Calculated with PET-OMat-S in UPET: Debye temperature and maximum zone-centre phonon frequency without LO shift for 8 crystals of space group Pmm2. The mean atomic mass is fixed by the formula and is not a result of the runs.

```
crystal       elastic Debye temperature (K)  max. phonon at Γ, no LO shift (cm⁻¹)  mean atomic mass (u)
ZrNbCN                                  540                                   567                  52.5
CoCu                                    402                                   271                  61.2
Fe2NiPd                                 364                                   257                  69.2
NbWSiC                                  435                                   573                  79.2
Ni5PdSn2                                321                                   246                  79.7
Nb3AlCuMo3                              347                                   330                  82.1
Ga4In4Sb5As3                            225                                   219                  98.2
Cu2AgPt                                 260                                   220                 107.5
```

The highest maximum zone-centre phonon frequency without LO shift belongs to NbWSiC (573 cm⁻¹), the lowest maximum zone-centre phonon frequency without LO shift to Ga4In4Sb5As3 (219 cm⁻¹). On the whole, Debye temperature follows maximum zone-centre phonon frequency without LO shift: the higher the maximum zone-centre phonon frequency without LO shift, the higher the Debye temperature, with exceptions. One exception: the maximum zone-centre phonon frequency without LO shift of NbWSiC is higher than that of ZrNbCN, 573 cm⁻¹ against 567 cm⁻¹, yet its Debye temperature, 435 K, is lower than 540 K. For the 3 crystals that contain niobium, mean maximum zone-centre phonon frequency without LO shift is 490 cm⁻¹. For all others it is 243 cm⁻¹.